Table of elastic constant C13 and maximum zone-centre phonon frequency without LO shift for crystals of space group I-42d

Each row gives the elastic constant C13 and maximum zone-centre phonon frequency without LO shift of one of 10 crystals of space group I-42d, as calculated with r2SCAN in VASP.

| crystal | C13 (GPa) | max. phonon at Γ, no LO shift (cm⁻¹) |
|---|---|---|
| BeSnSb2 | 34.2 | 483.74 |
| CdSnAs2 | 44.9 | 226.47 |
| MgSiAs2 | 54.6 | 393.04 |
| CdSiAs2 | 54.9 | 386.16 |
| TiCdN2 | 130.5 | 795.02 |
| InAgSe2 | 45.9 | 206.57 |
| InCuTe2 | 40.8 | 170.07 |
| Cd2GeO4 | 69.1 | 744.26 |
| MgTiN2 | 131.1 | 778.26 |
| GaAgSe2 | 50.5 | 241.13 |

Maximum zone-centre phonon frequency without LO shift and elastic constant C13 tend to rise together in this table. An exception: BeSnSb2, with maximum zone-centre phonon frequency without LO shift 483.74 cm⁻¹, has an elastic constant C13 of 34.2 GPa, while InAgSe2, with maximum zone-centre phonon frequency without LO shift 206.57 cm⁻¹, has 45.9 GPa. So BeSnSb2 has the higher maximum zone-centre phonon frequency without LO shift, but its elastic constant C13 is lower. Maximum zone-centre phonon frequency without LO shift ranges from 170.07 cm⁻¹ for InCuTe2 to 795.02 cm⁻¹ for TiCdN2.